### Net spin moments per atom for a set of crystals of space group P2_1

The table below lists the net spin moments per atom of 13 crystals of space group P2_1, as calculated with PBE+U in VASP. The column giving the mean atomic mass follows from the formula and therefore carries no computational uncertainty.

```
crystal     mean atomic mass (u)  net moment per atom (μB)
Ca3MnFe2O8                 29.63                     0.000
CsCoPO4                    40.97                     0.000
VTlO2F2                    54.22                     0.000
SrNi2S3O9                  29.68                     0.000
GdYMnSe4                   88.14                     0.000
VTlOF3                     54.72                     0.167
YCrF7                      30.43                     0.222
Ba2MnCuF9                  43.39                     0.231
MnCr2Al3O9                 25.59                     0.267
Sr2GaFeF9                  36.29                     0.308
CrTlOF3                    54.89                     0.333
Sr2MnAlF9                  32.93                     0.385
Ba2LaMnO5                  60.94                     0.444
```

The mean atomic mass does not appear to follow the net spin moment per atom in any systematic way for the crystals listed here.